Elastic constant C33, volume per atom and Young's modulus of crystals that contain scandium

The table below lists the elastic constant C33, volume per atom and Young's modulus of 7 crystals that contain scandium, all of which I calculated with r2SCAN in the unnamed code.

\begin{tabular}{lrrrr}
\hline
crystal & structure & C33 (GPa) & volume per atom (Å³) & Young's modulus (GPa) \\
\hline
LuScAlBiO6 & R3 & 209.2 & 12.1 & 193 \\
Sc2InCuO4 & P-6m2 & 360.5 & 13.5 & 154 \\
BaScBO3F2 & P-62c & 97.2 & 13.0 & 87 \\
ScIn5N6 & P31m & 212.4 & 15.4 & 143 \\
ScGa5N6 & R3 & 295.6 & 11.8 & 231 \\
Sc3InN4 & R-3m & 414.5 & 11.7 & 340 \\
Y2Sc5AlN8 & P4/mmm & 411.3 & 11.9 & 356 \\
\hline
\end{tabular}

Of the crystals listed, ScIn5N6 has the largest volume per atom, 15.4 Å³, and Sc3InN4 the smallest, 11.7 Å³. Where one crystal has a higher Young's modulus than another, its volume per atom is usually smaller.

Compare Sc2InCuO4 and BaScBO3F2. Although the Young's modulus of Sc2InCuO4 (154 GPa) is higher than that of BaScBO3F2 (87 GPa), the volume per atom of Sc2InCuO4 (13.5 Å³) is larger than that of BaScBO3F2 (13.0 Å³). Among the crystals that contain indium, 3 in all, the volume per atom averages 13.5 Å³. The remaining crystals average 12.2 Å³.